Below are 15 crystals of space group P4/mmm. Their shear modulus, mean nearest-neighbour distance and elastic constant C11 were calculated using SevenNet-0 as implemented in SevenNet 0.13.0.

```json
[
  {"crystal": "FeHgPt2", "shear modulus (GPa)": 13, "mean nearest-neighbour distance (Å)": 2.6758, "C11 (GPa)": 205},
  {"crystal": "Nb3Co12Mo", "shear modulus (GPa)": 59, "mean nearest-neighbour distance (Å)": 2.5512, "C11 (GPa)": 274},
  {"crystal": "CrGa2Fe", "shear modulus (GPa)": 40, "mean nearest-neighbour distance (Å)": 2.5401, "C11 (GPa)": 199},
  {"crystal": "SrCaF4", "shear modulus (GPa)": 33, "mean nearest-neighbour distance (Å)": 2.4406, "C11 (GPa)": 112},
  {"crystal": "Cs2LuTa2O8", "shear modulus (GPa)": 21, "mean nearest-neighbour distance (Å)": 2.2937, "C11 (GPa)": 176},
  {"crystal": "KLaHf2O6", "shear modulus (GPa)": 88, "mean nearest-neighbour distance (Å)": 2.2214, "C11 (GPa)": 307},
  {"crystal": "HfTiCO", "shear modulus (GPa)": 95, "mean nearest-neighbour distance (Å)": 2.2108, "C11 (GPa)": 355},
  {"crystal": "SrCaSn2O6", "shear modulus (GPa)": 79, "mean nearest-neighbour distance (Å)": 2.2090, "C11 (GPa)": 272},
  {"crystal": "Sr2RuPbO6", "shear modulus (GPa)": 48, "mean nearest-neighbour distance (Å)": 2.1992, "C11 (GPa)": 191},
  {"crystal": "Sr2IrSnO6", "shear modulus (GPa)": 64, "mean nearest-neighbour distance (Å)": 2.1852, "C11 (GPa)": 253},
  {"crystal": "Sr3Ru2SnO9", "shear modulus (GPa)": 63, "mean nearest-neighbour distance (Å)": 2.1637, "C11 (GPa)": 229},
  {"crystal": "LaYGa2O6", "shear modulus (GPa)": 78, "mean nearest-neighbour distance (Å)": 2.0947, "C11 (GPa)": 287},
  {"crystal": "Ba2CoNiO5", "shear modulus (GPa)": 38, "mean nearest-neighbour distance (Å)": 2.0773, "C11 (GPa)": 162},
  {"crystal": "LaLuAl2O6", "shear modulus (GPa)": 109, "mean nearest-neighbour distance (Å)": 2.0105, "C11 (GPa)": 333},
  {"crystal": "Cd3BN3", "shear modulus (GPa)": 27, "mean nearest-neighbour distance (Å)": 1.9128, "C11 (GPa)": 172}
]
```

LaLuAl2O6 has the highest shear modulus in the table (109 GPa), and FeHgPt2 the lowest shear modulus (13 GPa). On the whole, the elastic constant C11 is higher where the shear modulus is higher. Compare Ba2CoNiO5 and FeHgPt2: 38 GPa against 13 GPa for the shear modulus, but 162 GPa against 205 GPa for the elastic constant C11, so the elastic constant C11 of Ba2CoNiO5 is lower despite its higher shear modulus. Of the crystals listed, 3 contain lanthanum. Their mean shear modulus is 92 GPa, compared with 48 GPa for the rest.